# Exercise: mean nearest-neighbour distance and density of crystals that contain tantalum

The mean nearest-neighbour distance and density of 7 crystals that contain tantalum are given below. These values come from calculations with PET-MAD-S 1.6+D3(BJ) in UPET. The mean atomic mass is not a calculated result. It follows directly from the chemical formula.

```
crystal    structure  mean atomic mass (u)  mean nearest-neighbour distance (Å)  density (g/cm³)
TaVMo2O11        R3m                 39.99                                1.767              4.6
TaAlO4         P-4m2                 45.32                                1.899              7.7
ScTaO4         P-4m2                 48.32                                2.006              7.7
TaVW2O11         R3m                 51.70                                1.776              5.9
YTaO4          P-4m2                 55.64                                2.100              8.2
TaZn2N3       Cmc2_1                 58.96                                1.955              7.9
LaTaO4         P-4m2                 63.98                                2.160              8.6
```

There is a general trend between the density and the mean nearest-neighbour distance. It is not strict, but a higher density mostly means a larger mean nearest-neighbour distance. An exception to the trend: TaZn2N3 has a higher density than ScTaO4 (7.9 g/cm³ against 7.7 g/cm³), but a smaller mean nearest-neighbour distance (1.955 Å against 2.006 Å). Look at ScTaO4 2.006 Å, YTaO4 2.100 Å, LaTaO4 2.160 Å. The crystals differ only in one element, which descends its group. The mean nearest-neighbour distance increases throughout.